**A table of surface energy and mean nearest-neighbour distance for films with (11-20) faces**

For 15 films with (11-20) faces I computed the surface energy and mean nearest-neighbour distance with PET-OMat-S in UPET 0.3.1. The table gives the results.

| crystal | crystal structure | film | surface energy (J/m²) | mean nearest-neighbour distance (Å) |
|---|---|---|---|---|
| AlInAsP(11-20) | P3m1 | 10.3 Å | 0.45 | 2.45 |
| TaC(11-20) | WC type | 6.0 Å | 2.32 | 2.11 |
| ScAlN2(11-20) | R3m | 4.8 Å | 1.56 | 1.90 |
| LiNiSeS(11-20) | P3m1 | 6.9 Å | 0.56 | 2.30 |
| KInS2(11-20) | R-3m | 7.9 Å | 0.11 | 2.70 |
| TaWN2(11-20) | P-6m2 | 4.4 Å | 2.15 | 2.10 |
| RuMo(11-20) | WC type | 8.2 Å | 2.57 | 2.61 |
| Ta2AlC(11-20) | R-3m | 9.2 Å | 2.45 | 2.30 |
| In2SbP(11-20) | P3m1 | 8.7 Å | 0.30 | 2.63 |
| AlNiCu(11-20) | P3m1 | 5.4 Å | 1.51 | 2.40 |
| CoPt(11-20) | WC type | 9.4 Å | 2.21 | 2.61 |
| Al5SbAs3P(11-20) | R3m | 8.1 Å | 0.62 | 2.45 |
| NbSiC2(11-20) | P3m1 | 6.4 Å | 1.77 | 1.91 |
| YNbSN2(11-20) | P-6m2 | 3.6 Å | 0.72 | 2.12 |
| NiRu(11-20) | R-3m | 9.2 Å | 2.46 | 2.50 |

- At the top of the range in surface energy is RuMo(11-20) with 2.57 J/m², at the bottom KInS2(11-20) with 0.11 J/m².
- Knowing the surface energy of a crystal here says little about its mean nearest-neighbour distance.
- The mean surface energy is 0.29 J/m² for the 3 crystals that contain indium and 1.74 J/m² for the remaining ones.